Formation energy and mean nearest-neighbour distance of crystals of space group R-3m

For 9 crystals of space group R-3m, the formation energy and mean nearest-neighbour distance were obtained from PET-OMat-S calculations carried out with UPET 0.3.1, and the results are collected in the following table. The mean atomic mass is obtained from the formula, not from the computational results.

| crystal | formation energy (eV/atom) | mean nearest-neighbour distance (Å) | mean atomic mass (u) |
|---|---|---|---|
| ScAl2GaN4 | -1.0814 | 2.10 | 28.08 |
| Zn2CrAl3S8 | -0.9642 | 2.37 | 37.16 |
| AlCo | -0.2611 | 2.49 | 42.96 |
| LiFe6Ge4 | -0.1585 | 2.46 | 57.50 |
| TiNb | 0.1582 | 2.94 | 70.39 |
| ZrHfC2 | -0.9591 | 2.33 | 73.43 |
| Nb4Se3 | -0.2212 | 2.68 | 86.93 |
| Ni3Pt | 0.0202 | 2.50 | 92.79 |
| Bi2Te3 | 0.0606 | 3.12 | 160.15 |

The mean nearest-neighbour distance ranges from 2.10 Å for ScAl2GaN4 to 3.12 Å for Bi2Te3. As a rule, those crystals whose formation energy is higher also have a mean nearest-neighbour distance that is larger. Not every pair follows the trend. LiFe6Ge4, whose formation energy is higher than that of AlCo (-0.1585 eV/atom versus -0.2611 eV/atom), has a mean nearest-neighbour distance of 2.46 Å, which is smaller than the 2.49 Å found for AlCo.